The 14 crystals that contain selenium in the table below are compared by their volume per atom, formation energy and density, which were computed with GPAW at the PBE+D3(BJ) level. It should be said that the mean atomic mass does not come from the calculations but simply from the formula of each crystal.

| crystal | volume per atom (Å³) | mean atomic mass (u) | formation energy (eV/atom) | density (g/cm³) |
|---|---|---|---|---|
| Zr2HfSnSe8 (C2/m) | 24.7 | 92.62 | -1.07 | 6.220 |
| VBiSe2S2 (Pm) | 22.2 | 80.33 | -0.48 | 5.995 |
| Sn4TeSeS6 (P3m1) | 22.9 | 72.81 | -0.22 | 5.272 |
| ZrHf2Se6 (C2/m) | 24.3 | 102.45 | -1.34 | 7.013 |
| TiWSe4 (Pmma) | 20.3 | 91.27 | -0.72 | 7.465 |
| Se2S7 (P1) | 23.4 | 42.48 | -0.05 | 3.016 |
| Ti5Se8S2 (P-3m1) | 19.9 | 62.35 | -1.19 | 5.191 |
| InSb3Te3Se3 (Pm) | 28.3 | 109.98 | -0.23 | 6.443 |
| GaCuSeS (P3m1) | 21.2 | 61.08 | -0.21 | 4.781 |
| Hf2Sn2SeS7 (P3m1) | 22.5 | 74.82 | -1.10 | 5.531 |
| ZrHfSe4 (C2/m) | 24.2 | 97.60 | -1.34 | 6.685 |
| Hf3Te2SeS3 (P31m) | 24.6 | 107.31 | -1.33 | 7.242 |
| Hf3Ta2Te2Se8 (P3m1) | 23.6 | 118.96 | -0.98 | 8.360 |
| Ta2Mo2SeS7 (P3m1) | 18.3 | 71.43 | -1.03 | 6.465 |

The mean atomic mass and the volume per atom appear to be linked, since a higher mean atomic mass generally comes with a larger volume per atom in this set. TiWSe4 does not follow this trend, however: its mean atomic mass is higher than that of Se2S7 (91.27 u against 42.48 u), yet its volume per atom, 20.3 Å³, is smaller than the 23.4 Å³ of Se2S7. The crystals Hf3Ta2Te2Se8 and Zr2HfSnSe8 break the pattern as well, since Hf3Ta2Te2Se8 combines the higher mean atomic mass of the two (118.96 u vs. 92.62 u) with a smaller volume per atom (23.6 Å³ vs. 24.7 Å³). The volume per atom ranges from 18.3 Å³ for Ta2Mo2SeS7, which has the smallest volume per atom, up to 28.3 Å³ for InSb3Te3Se3, which has the largest volume per atom. The crystals Sn4TeSeS6 and Ta2Mo2SeS7 show that a similar mean atomic mass does not mean a similar volume per atom, since their mean atomic mass values are 72.81 u and 71.43 u but their volume per atom values are 22.9 Å³ and 18.3 Å³.